**How crystals that contain zinc compare: band gap, effective electron mass and effective hole mass**

Below are calculated band gap, effective electron mass and effective hole mass for 6 crystals that contain zinc. The calculations used WC and ran in FLEUR MaX-R8.1. The crystal structures were relaxed beforehand with a different method, PBE. The mean atomic mass is bookkeeping. It follows from the formula of each crystal.

```
crystal	structure	band gap (eV)	electron mass (mₑ)	hole mass (mₑ)	mean atomic mass (u)
ZnCdTe2	P3m1	0.50	0.1	0.1	108.25
Zn5Se3S2	I-4m2	1.24	0.1	0.3	62.79
ZnBeTeSe	P3m1	1.18	0.1	0.3	70.24
Zn4CdS5	R3m	1.35	0.1	0.5	53.42
ZnSiN2	R-3m	2.09	0.4	0.7	30.37
ZnO	rock salt	0.70	0.2	0.7	40.69
```

The band gap ranges from 0.50 eV for ZnCdTe2 up to 2.09 eV for ZnSiN2. In most cases, the crystal with the higher mean atomic mass has the smaller band gap. Not every crystal fits. Zn5Se3S2 has a higher mean atomic mass than ZnO, 62.79 u against 40.69 u. Yet its band gap is larger, 1.24 eV against 0.70 eV.